## Computed density of states near the Fermi level, defect formation energy, maximum shift of a host atom and outward shift of the neighbours in point defects in crystals that contain aluminium

All density of states near the Fermi level, defect formation energy, maximum shift of a host atom and outward shift of the neighbours values in the following table come from r2SCAN calculations in VASP 6.6.1. The table covers 8 point defects in crystals that contain aluminium.

| crystal | crystal structure | defect | DOS within 0.4 eV of the Fermi level (states/eV per atom) | defect formation energy (eV) | max. shift of a host atom (Å) | mean outward shift of neighbours (Å) |
|---|---|---|---|---|---|---|
| AlPt3 | I4/mcm | Pt-on-Al antisite, cell of 32 atoms | 0.7 | 0.97 | 0.19 | 0.03 |
| AlRh3 | P6_3/mmc | Al-on-Rh antisite, cell of 24 atoms | 0.8 | 0.73 | 0.14 | −0.01 |
| Al2CoRu | P4/mmm | Al-on-Co antisite, cell of 32 atoms | 0.5 | 0.82 | 0.12 | 0.10 |
| Al2Cu | I4/mcm | Al-on-Cu antisite, cell of 24 atoms | 0.3 | 0.45 | 0.09 | 0.06 |
| TiAl3 | Cmmm | Al-on-Ti antisite, cell of 36 atoms | 0.5 | 1.55 | 0.09 | 0.01 |
| ScAl3 | Cu3Au type | Sc-on-Al antisite, cell of 32 atoms | 0.4 | 0.12 | 0.08 | 0.04 |
| Ti3NbAl2C2 | P3m1 | Nb-on-Ti antisite (site 3 of 3), cell of 32 atoms | 0.3 | 0.13 | 0.03 | 0.02 |
| AlRu | CsCl type | Ru vacancy, cell of 31 atoms | 0.7 | 0.25 | 0.02 | 0.02 |

Of all entries, the Pt-on-Al antisite in AlPt3 has the largest maximum shift of a host atom, at 0.19 Å, and the Ru vacancy in AlRu the smallest, at 0.02 Å. On the whole, maximum shift of a host atom rises with defect formation energy in this table, though not in every case. Compare the Al-on-Ti antisite in TiAl3 with the Al-on-Rh antisite in AlRh3: with defect formation energy values of 1.55 eV and 0.73 eV, the defect formation energy of the Al-on-Ti antisite in TiAl3 is higher. Its maximum shift of a host atom, however, is smaller, at 0.09 Å against 0.14 Å. All defects here are neutral. Their energies refer to atoms exchanged with the pure elements.